Calculated Young's modulus and band gap, crystals that contain phosphorus

For 10 crystals that contain phosphorus I ran PBEsol calculations in GPAW. The table gives the resulting Young's modulus and band gap.

```
crystal     structure  Young's modulus (GPa)  band gap (eV)
InP         rock salt                    105            0.0
LaP         rock salt                    116            0.0
Bi4PClO4         C2/m                     94            0.2
Li2Zn2SbP       P-4m2                     95            0.2
Al4Sb2AsP        P3m1                     84            0.3
AlIn4As3P2         C2                     81            0.4
Na6AsPSe8         P-4                     21            0.6
NaLi5P2          P3m1                     65            0.8
Al2InSbP2          Cm                     90            1.0
ZnAgPS4           I-4                     46            2.2
```

LaP has the highest Young's modulus in the table, 116 GPa. Na6AsPSe8 has the lowest, 21 GPa. The Young's modulus and the band gap tend to move in opposite directions here. One exception: Al2InSbP2 has a higher Young's modulus than AlIn4As3P2, 90 GPa against 81 GPa, but its band gap is larger, 1.0 eV against 0.4 eV. The 3 crystals that contain arsenic have a mean Young's modulus of 62 GPa. The others average 87 GPa.